### Calculated values: band gap, formation energy and volume per atom of crystals of three elements

This table gives calculated band gap, formation energy and volume per atom for 18 crystals of three elements. The calculations used PBEsol+D3 and were run in GPAW 26.7.0. Unlike the other columns, the mean atomic mass is derived from the formula rather than from the calculations.

| crystal | band gap (eV) | mean atomic mass (u) | formation energy (eV/atom) | volume per atom (Å³) |
|---|---|---|---|---|
| Mg3ZnS4 (P-43m) | 3.0 | 33 | -1.3229 | 21.202 |
| Ba3PbO (Pm-3m) | 0.0 | 127 | -1.4710 | 31.468 |
| MgHF (P4/nmm) | 1.2 | 15 | -1.7962 | 9.396 |
| Be2Br3Cl (Cm) | 5.3 | 49 | -1.2937 | 24.197 |
| Ba4SeS3 (Pm-3m) | 1.9 | 91 | -2.1469 | 32.265 |
| BeBrCl (Ima2) | 5.6 | 41 | -1.3638 | 23.109 |
| ZnGeAs2 (I-42d) | 0.3 | 72 | -0.1361 | 21.867 |
| CdGeP2 (I-42d) | 0.9 | 62 | -0.1313 | 21.672 |
| Ga6AsP5 (P3m1) | 1.0 | 54 | -0.3635 | 20.687 |
| Al3InO6 (R3) | 3.7 | 29 | -2.7292 | 9.441 |
| GeSn2C (Pmm2) | 0.0 | 81 | 0.5972 | 20.764 |
| CsNa2As (Heusler) | 0.7 | 63 | -0.3282 | 27.701 |
| Mg3ZnSe4 (P-43m) | 2.2 | 57 | -1.0641 | 24.456 |
| Ga3InP4 (P-43m) | 1.2 | 56 | -0.3319 | 21.376 |
| CdSiP2 (I-42d) | 1.2 | 51 | -0.2422 | 20.509 |
| Na2SiO3 (Cmc2_1) | 4.0 | 20 | -2.4066 | 12.739 |
| CaCuP (P6_3/mmc) | 0.0 | 45 | -0.9053 | 17.338 |
| KCuP (P6_3/mmc) | 0.0 | 45 | -0.2168 | 21.786 |

A larger volume per atom tends to go with a higher mean atomic mass, although the relation is not strict. Compared with GeSn2C, Be2Br3Cl has a larger volume per atom (24.197 Å³ versus 20.764 Å³) but a lower mean atomic mass (49 u versus 81 u), contrary to the general pattern. Among these crystals, Ba4SeS3 shows the largest volume per atom (32.265 Å³), while MgHF shows the smallest (9.396 Å³). With PBEsol+D3, calculated band gaps tend to fall below the measured values.